For 9 films that contain zinc, the table reports the mean nearest-neighbour distance and surface energy, computed at the PET-OMat-S+D3(BJ) level in UPET 0.3.1.

```
crystal            crystal structure   film  mean nearest-neighbour distance (Å)  surface energy (J/m²)
ZnCl2(100)                    Pna2_1  6.4 Å                                2.257                    0.2
Mg2Zn4Te3S3(010)                  Cm  6.2 Å                                2.387                    0.4
MgZnCd3Te5(11-20)                R3m  6.8 Å                                2.731                    0.4
ZnTe(11-20)                 wurtzite  6.4 Å                                2.602                    0.4
Zn2CdSeS2(11-20)                P3m1  7.9 Å                                2.357                    0.5
ZnHgO2(11-20)                   P3m1  8.3 Å                                1.984                    0.6
Zn2SeS(11-20)                    R3m  7.9 Å                                2.321                    0.6
ZnO(110)                 zinc blende  8.2 Å                                1.941                    1.2
MgZnO2(010)                   Pmc2_1  5.6 Å                                1.901                    1.5
```

Within the table, the mean nearest-neighbour distance is largest for MgZnCd3Te5(11-20), at 2.731 Å, and smallest for MgZnO2(010), at 1.901 Å. As a tendency, the surface energy is lower for crystals whose mean nearest-neighbour distance is larger. One case that departs from this is Mg2Zn4Te3S3(010), whose mean nearest-neighbour distance of 2.387 Å exceeds the 2.257 Å of ZnCl2(100), while its surface energy of 0.4 J/m² is higher than the 0.2 J/m² of ZnCl2(100).